**Crystals of two elements: band gaps**

We ran WC calculations in ABINIT for 8 crystals of two elements. The table shows the resulting band gaps. The mean atomic mass is not a calculated result. It follows from the formula.

```
crystal	band gap (eV)	mean atomic mass (u)
SiC (zinc blende)	1.28	20.0
GaSb (zinc blende)	0.00	95.7
CdSe (wurtzite)	0.54	95.7
GaAs (wurtzite)	0.36	72.3
KBr (rock salt)	4.35	59.5
InTe (rock salt)	0.00	121.2
TaC (rock salt)	0.00	96.5
WO3 (ReO3 type)	0.62	58.0
```

In most cases, the crystal with the larger band gap has the lower mean atomic mass. CdSe and GaAs break the trend. With 0.54 eV, the band gap of CdSe is larger than the 0.36 eV of GaAs. The mean atomic mass of CdSe is higher, though: 95.7 u against 72.3 u.